## Overview of density, transverse speed of sound, band gap and Young's modulus for crystals of three elements

Below are 11 crystals of three elements with their density, transverse speed of sound, band gap and Young's modulus, as calculated in GPAW 26.7.0 with PBE. With PBE, calculated band gaps usually come out below measured ones.

```
crystal	structure	density (g/cm³)	transverse speed of sound (km/s)	band gap (eV)	Young's modulus (GPa)
HfSnO3	cubic perovskite	7.992	3.2	1.79	210
Li3SbS4	P-43m	1.902	1.8	2.60	15
ZrTiC2	P4/mmm	5.790	5.4	0.00	403
CsSrF3	cubic perovskite	4.093	2.2	6.21	50
NbRuSb	half-Heusler	8.891	2.7	0.36	176
TaNbP2	P-6m2	8.717	3.7	0.00	299
CaSiO3	cubic perovskite	4.072	6.1	3.39	364
ScGaF6	R-3	3.240	2.9	6.15	55
NaSnSb	P6_3mc	4.484	1.6	0.00	30
CsNaF2	R-3m	4.002	1.6	5.48	27
MgZnF4	P-42_1m	3.896	3.2	4.66	108
```

On the whole, the Young's modulus and the transverse speed of sound go up together: a higher Young's modulus tends to come with a higher transverse speed of sound. NaSnSb and Li3SbS4 do not follow this. The Young's modulus of NaSnSb is higher (30 GPa versus 15 GPa), but its transverse speed of sound of 1.6 km/s is lower than the 1.8 km/s of Li3SbS4. If we split the table, the 3 crystals that contain antimony average 2.0 km/s in transverse speed of sound, and the remaining ones 3.5 km/s.